## Calculated maximum shift of a host atom and maximum gap near the Fermi level of point defects in crystals that contain lead

Listed below are 8 point defects in crystals that contain lead with their maximum shift of a host atom and maximum gap near the Fermi level. All values were computed with PBEsol using the unnamed code.

| crystal | crystal structure | defect | max. shift of a host atom (Å) | max. gap near the Fermi level (eV) |
|---|---|---|---|---|
| Sn3PbO4 | – | Pb vacancy, sheet, cell of 31 atoms | 1.1 | 1.924 |
| KNaLi6Pb2O8 | P1 | Na interstitial, cell of 37 atoms | 1.2 | 1.826 |
| CuPbAsO4 | P-1 | Cu-on-Pb antisite, cell of 28 atoms | 0.7 | 1.809 |
| Pb3Te2S | I4/mmm | O interstitial, cell of 31 atoms | 0.5 | 0.558 |
| Pb7Se2S5 | C2/m | Pb vacancy (site 2 of 4), cell of 27 atoms | 0.2 | 0.485 |
| Cd4PbS5 | C2/m | S vacancy (next to 6 Cd), cell of 29 atoms | 0.5 | 0.466 |
| Pb7Te5S2 | R-3m | Li interstitial, cell of 43 atoms | 0.3 | 0.465 |
| Pb7TeSe5S | R3m | Pb vacancy (site 5 of 7), cell of 41 atoms | 0.1 | 0.399 |

Crystals with a larger maximum gap near the Fermi level tend to have a larger maximum shift of a host atom. An exception is the Pb vacancy in Sn3PbO4: its maximum gap near the Fermi level is larger than that of the Na interstitial in KNaLi6Pb2O8 (1.924 eV against 1.826 eV), yet its maximum shift of a host atom is smaller (1.1 Å against 1.2 Å).